Calculated density and volume per atom of crystals of space group Pmmm

We report the density and volume per atom of 11 crystals of space group Pmmm. The values were obtained from WC calculations in SIESTA. The mean atomic mass in the table is not a result of the calculations. It follows directly from the chemical formula.

```json
[
  {"crystal": "Re3MoO12", "mean atomic mass (u)": 52.91, "density (g/cm³)": 6.6, "volume per atom (Å³)": 13.40},
  {"crystal": "TiTaSiGe", "mean atomic mass (u)": 82.38, "density (g/cm³)": 8.8, "volume per atom (Å³)": 15.58},
  {"crystal": "HfRu2W", "mean atomic mass (u)": 141.12, "density (g/cm³)": 14.9, "volume per atom (Å³)": 15.74},
  {"crystal": "Ti2CdPb", "mean atomic mass (u)": 103.84, "density (g/cm³)": 9.0, "volume per atom (Å³)": 19.22},
  {"crystal": "Mg3ZnO4", "mean atomic mass (u)": 25.29, "density (g/cm³)": 4.4, "volume per atom (Å³)": 9.56},
  {"crystal": "ZrTiSiGe", "mean atomic mass (u)": 59.95, "density (g/cm³)": 5.9, "volume per atom (Å³)": 16.78},
  {"crystal": "Zr2TiGeO8", "mean atomic mass (u)": 35.91, "density (g/cm³)": 5.2, "volume per atom (Å³)": 11.41},
  {"crystal": "Hf2TiGeO8", "mean atomic mass (u)": 50.46, "density (g/cm³)": 7.5, "volume per atom (Å³)": 11.22},
  {"crystal": "FeCo3", "mean atomic mass (u)": 58.16, "density (g/cm³)": 9.0, "volume per atom (Å³)": 10.69},
  {"crystal": "NbWO5", "mean atomic mass (u)": 50.96, "density (g/cm³)": 6.3, "volume per atom (Å³)": 13.52},
  {"crystal": "LiTa2Au", "mean atomic mass (u)": 141.45, "density (g/cm³)": 14.4, "volume per atom (Å³)": 16.30}
]
```

HfRu2W shows the highest density, 14.9 g/cm³. At the other end, Mg3ZnO4 has the lowest density, 4.4 g/cm³. There is a tendency for the mean atomic mass to be higher where the density is higher. Hf2TiGeO8 and ZrTiSiGe run against this tendency. Hf2TiGeO8 has the higher density of the two (7.5 g/cm³ against 5.9 g/cm³), yet its mean atomic mass is lower (50.46 u against 59.95 u). The comparison of ZrTiSiGe and Hf2TiGeO8 shows that atomic mass alone does not set the density. ZrTiSiGe has the heavier atoms but also the larger volume per atom, at 16.78 Å³ against 11.22 Å³. Since density is mean atomic mass over volume per atom, the difference in volume decides the outcome. The mean density is 6.0 g/cm³ among the 5 crystals that contain oxygen and 10.3 g/cm³ among the others.